### Calculated formation energy, mean nearest-neighbour distance and band gap of crystals of space group P-43m

We report the formation energy, mean nearest-neighbour distance and band gap of 8 crystals of space group P-43m, calculated at the HSE06 level with VASP 6.6.1. The column for mean atomic mass is taken from the formula and is not a result of the calculations.

<table>
<tr><th>crystal</th><th>formation energy (eV/atom)</th><th>mean nearest-neighbour distance (Å)</th><th>band gap (eV)</th><th>mean atomic mass (u)</th></tr>
<tr><td>Hg3PbSe4</td><td>-0.301</td><td>2.727</td><td>0.79</td><td>141</td></tr>
<tr><td>Ga4Sb3P</td><td>-0.262</td><td>2.514</td><td>0.55</td><td>84</td></tr>
<tr><td>Ti4Pd3PtGe4</td><td>-0.815</td><td>2.556</td><td>0.96</td><td>83</td></tr>
<tr><td>Nb4Co4Si3Ge</td><td>-0.537</td><td>2.408</td><td>1.64</td><td>64</td></tr>
<tr><td>Al4Sb3P</td><td>-0.343</td><td>2.520</td><td>1.46</td><td>63</td></tr>
<tr><td>Mg3ZnSe4</td><td>-1.271</td><td>2.520</td><td>3.20</td><td>57</td></tr>
<tr><td>MnBe3Se4</td><td>-0.899</td><td>2.295</td><td>2.74</td><td>50</td></tr>
<tr><td>ZnCu3S4</td><td>-0.243</td><td>2.266</td><td>0.00</td><td>48</td></tr>
</table>

A higher mean atomic mass is, for the most part, accompanied by a larger mean nearest-neighbour distance. Comparing Nb4Co4Si3Ge with Mg3ZnSe4 illustrates a departure from the trend. With a mean atomic mass of 64 u against 57 u, Nb4Co4Si3Ge might be expected to follow the pattern, yet its mean nearest-neighbour distance of 2.408 Å is smaller than the 2.520 Å found for Mg3ZnSe4. Hg3PbSe4 shows the largest mean nearest-neighbour distance of the set (2.727 Å). At the other end lies ZnCu3S4, with 2.266 Å.